**Results for crystals of space group Pmm2 that contain oxygen: minimum optical phonon frequency and minimum direct gap**

The table lists minimum optical phonon frequency and minimum direct gap for 9 crystals of space group Pmm2 that contain oxygen, calculated with LDA in VASP.

| crystal | min. optical phonon at Γ (cm⁻¹) | minimum direct gap (eV) |
|---|---|---|
| SrZr2PbO6 | 57.0 | 3.44 |
| MgZn2CdO4 | 70.1 | 0.77 |
| SrTiSeO2 | −125.1 | 1.04 |
| BaZr2PbO6 | 47.0 | 3.56 |
| SrCaTiSnO6 | −86.2 | 3.50 |
| CaZr2PbO6 | 32.7 | 3.27 |
| BaSrTiSnO6 | 72.3 | 3.15 |
| NaLaTi2O6 | 46.7 | 2.10 |
| SrTiSnPbO6 | −71.0 | 2.82 |

In this set of crystals, minimum optical phonon frequency shows no clear dependence on minimum direct gap. A close match in minimum direct gap between BaZr2PbO6 and SrCaTiSnO6 (3.56 eV, 3.50 eV) is accompanied by a clear difference in minimum optical phonon frequency (47.0 cm⁻¹, −86.2 cm⁻¹). The table gives the computed phonon frequencies. Imaginary frequencies appear with a negative sign and show that the structure, in this form, is not stable.